Mean nearest-neighbour distance and density of states near the Fermi level of crystals that contain niobium

VASP 6.6.1 calculations with PBE give the mean nearest-neighbour distance and density of states near the Fermi level of the 13 crystals that contain niobium listed here. Mean atomic masses are taken from the formulas rather than computed.

| crystal | structure | mean atomic mass (u) | mean nearest-neighbour distance (Å) | DOS within 0.2 eV of the Fermi level (states/eV per atom) |
|---|---|---|---|---|
| ZrNbGeO6 | P3m1 | 39.2 | 2.0375 | 0.312 |
| ZrNb3Si4 | Pm | 60.3 | 2.5365 | 0.561 |
| Nb2AlC | P6_3/mmc | 56.2 | 2.3577 | 0.406 |
| Sr2HfNbO6 | I4/m | 54.3 | 2.1688 | 0.258 |
| LiZrNbCu | Pmm2 | 63.7 | 2.6393 | 0.826 |
| Nb2WMo2 | Fmm2 | 112.3 | 2.7433 | 0.568 |
| Nb6AlSb | Pm-3 | 88.3 | 2.6583 | 1.391 |
| TaNbCo6 | P4/mmm | 78.4 | 2.5666 | 1.016 |
| Zr2NbO6 | I4/mmm | 41.3 | 2.1997 | 0.548 |
| TiTa2Nb2N5 | R3m | 66.6 | 2.1799 | 0.462 |
| ZrTi2NbSi4 | Pm | 49.0 | 2.5214 | 0.468 |
| Ti3NbB4 | Pm | 35.0 | 2.0934 | 0.468 |
| NbGe2Sn | P-4m2 | 89.2 | 2.5932 | 0.771 |

Density of states near the Fermi level and mean nearest-neighbour distance tend to increase together across the table. An exception is TaNbCo6: its density of states near the Fermi level is higher than that of Nb2WMo2 (1.016 states/eV per atom against 0.568 states/eV per atom), yet its mean nearest-neighbour distance is smaller (2.5666 Å against 2.7433 Å). Ti3NbB4 likewise departs from the trend relative to Nb2AlC, combining a higher density of states near the Fermi level (0.468 states/eV per atom vs. 0.406 states/eV per atom) with a smaller mean nearest-neighbour distance (2.0934 Å vs. 2.3577 Å).